For 11 crystals of space group Cmcm we calculated the maximum zone-centre phonon frequency without LO shift and mean nearest-neighbour distance with PBEsol, running VASP, and the results are summarised below.

| crystal | max. phonon at Γ, no LO shift (cm⁻¹) | mean nearest-neighbour distance (Å) |
|---|---|---|
| AgAuTe | 191 | 2.6930 |
| TiTa2 | 216 | 2.8136 |
| InI | 88 | 3.2061 |
| AgAuSe | 210 | 2.5380 |
| NaBBr4 | 595 | 2.1799 |
| HfPt | 159 | 2.7176 |
| Ga2O3 | 630 | 1.9613 |
| YbSi | 395 | 2.7168 |
| AgAuS | 301 | 2.3867 |
| Li2RuSb2 | 318 | 2.7369 |
| TiSiO4 | 995 | 1.6723 |

At the top end, TiSiO4 reaches a maximum zone-centre phonon frequency without LO shift of 995 cm⁻¹, and at the bottom end InI has 88 cm⁻¹. The mean nearest-neighbour distance generally runs against the maximum zone-centre phonon frequency without LO shift: where one is higher, the other is usually smaller. Compare Li2RuSb2 and AgAuTe: 318 cm⁻¹ against 191 cm⁻¹ for the maximum zone-centre phonon frequency without LO shift, but 2.7369 Å against 2.6930 Å for the mean nearest-neighbour distance, so the mean nearest-neighbour distance of Li2RuSb2 is larger despite its higher maximum zone-centre phonon frequency without LO shift. Down the group the maximum zone-centre phonon frequency without LO shift drops steadily: AgAuS 301 cm⁻¹, AgAuSe 210 cm⁻¹, AgAuTe 191 cm⁻¹.